Films that contain nickel: work function, mean nearest-neighbour distance and surface energy

This table covers 8 films that contain nickel. It shows work function, mean nearest-neighbour distance and surface energy. Each value is a PBEsol result from VASP 6.6.1.

| crystal | crystal structure | film | work function (eV) | mean nearest-neighbour distance (Å) | surface energy (J/m²) |
|---|---|---|---|---|---|
| NbNi3(100) | Pmmn | 8.4 Å | 4.8 | 2.4850 | 2.5 |
| MnFe3NiPt(110) | P4mm | 5.4 Å | 4.8 | 2.4756 | 2.8 |
| AlNi(110) | CsCl type | 12.1 Å | 4.8 | 2.4478 | 1.8 |
| Fe3Ni(010) | Cmmm | 5.8 Å | 5.0 | 2.4040 | 2.6 |
| Ni2Pt2SiGe(11-20) | P3m1 | 7.8 Å | 5.0 | 2.3378 | 1.8 |
| NiAs2(001) | C2/c | 10.5 Å | 4.9 | 2.2764 | 1.2 |
| NiPdSi2(010) | P2_1/m | 3.4 Å | 4.6 | 2.2151 | 1.8 |
| NiO2(110) | I4/m | 6.7 Å | 7.4 | 1.8349 | 0.8 |

Mean nearest-neighbour distance spans from 1.8349 Å for NiO2(110) to 2.4850 Å for NbNi3(100). So NbNi3(100) has the largest mean nearest-neighbour distance and NiO2(110) the smallest mean nearest-neighbour distance. As a rule, a larger mean nearest-neighbour distance goes with a higher surface energy. Some crystals may not follow it. Not every crystal fits. NbNi3(100) has a larger mean nearest-neighbour distance than MnFe3NiPt(110) (2.4850 Å against 2.4756 Å), but a lower surface energy (2.5 J/m² against 2.8 J/m²).